This table holds calculated values of the transverse speed of sound and density of states near the Fermi level for 9 crystals with the fluorite structure. The calculations were done in VASP at the PBE level.

```
crystal,transverse speed of sound (km/s),DOS within 0.2 eV of the Fermi level (states/eV per atom)
CoSi2,3.644,0.350
NbH2,3.496,0.336
NiSi2,3.163,0.304
LuH2,2.604,0.196
LaH2,2.555,0.326
NiAs2,2.051,0.322
TiAl2,1.673,0.666
PtSn2,1.529,0.363
AuBi2,0.752,0.275
```

TiAl2 has the highest density of states near the Fermi level of the table, 0.666 states/eV per atom. At the other end is LuH2, with 0.196 states/eV per atom. If we compare the density of states near the Fermi level with the transverse speed of sound, no consistent pattern appears for these crystals.